Table of work function and density of states near the Fermi level for films with (100) faces

Using VASP and PBE, we calculated the work function and density of states near the Fermi level for 7 films with (100) faces, and the table shows the results. The structures themselves were not relaxed in these calculations. That step had been done earlier with PBEsol.

```json
[
  {"crystal": "TiSiGe(100)", "crystal structure": "Fdd2", "film": "4.9 Å", "work function (eV)": 4.67, "DOS within 0.2 eV of the Fermi level (states/eV per atom)": 0.48},
  {"crystal": "ZrMoTe8(100)", "crystal structure": "P422", "film": "19.4 Å", "work function (eV)": 4.81, "DOS within 0.2 eV of the Fermi level (states/eV per atom)": 0.58},
  {"crystal": "LaAl3Au(100)", "crystal structure": "I4mm", "film": "4.4 Å", "work function (eV)": 4.10, "DOS within 0.2 eV of the Fermi level (states/eV per atom)": 0.61},
  {"crystal": "MnFeGe2(100)", "crystal structure": "P2_1", "film": "4.6 Å", "work function (eV)": 4.57, "DOS within 0.2 eV of the Fermi level (states/eV per atom)": 0.72},
  {"crystal": "TiAl3(100)", "crystal structure": "I4/mmm", "film": "7.6 Å", "work function (eV)": 4.35, "DOS within 0.2 eV of the Fermi level (states/eV per atom)": 0.74},
  {"crystal": "ZrHfCu(100)", "crystal structure": "I4mm", "film": "9.5 Å", "work function (eV)": 3.59, "DOS within 0.2 eV of the Fermi level (states/eV per atom)": 0.97},
  {"crystal": "WMo(100)", "crystal structure": "Cmmm", "film": "4.7 Å", "work function (eV)": 4.12, "DOS within 0.2 eV of the Fermi level (states/eV per atom)": 1.98}
]
```

Crystals with a higher density of states near the Fermi level tend to have a smaller work function, though not in every case. The trend does not hold for TiAl3(100) and LaAl3Au(100). With 0.74 states/eV per atom against 0.61 states/eV per atom, TiAl3(100) is the one whose density of states near the Fermi level is higher, but its work function is larger (4.35 eV against 4.10 eV). WMo(100) has the highest density of states near the Fermi level in the table, at 1.98 states/eV per atom, and TiSiGe(100) the lowest, at 0.48 states/eV per atom.